Using MACE at the MACE-MPA-0 level, we obtained the bulk modulus, density, mean nearest-neighbour distance and elastic constant C33 of 9 crystals of space group P4/mmm that contain carbon, as listed below.

```
crystal,bulk modulus (GPa),density (g/cm³),mean nearest-neighbour distance (Å),C33 (GPa)
Y6ZnInC2,74,5.237,2.645,140.3
Mn6SiGeC2,110,6.805,2.057,243.8
In2CO,134,7.810,2.312,264.4
NbW3C4,307,13.341,2.146,352.3
Zr2PC,154,5.899,2.513,369.1
ZrNbCN,289,7.416,2.262,484.5
TiCrC2,263,5.603,2.083,488.1
TiTaNb2C4,326,8.694,2.226,665.8
TaWC2,396,14.946,2.205,700.4
```

Crystals with a higher density tend to have a higher bulk modulus as well. Exceptions do occur. Mn6SiGeC2 has a higher density than TiCrC2 (6.805 g/cm³ against 5.603 g/cm³), yet its bulk modulus is lower (110 GPa against 263 GPa). At 14.946 g/cm³, the density of TaWC2 is the highest in the table. That of Y6ZnInC2, 5.237 g/cm³, is the lowest.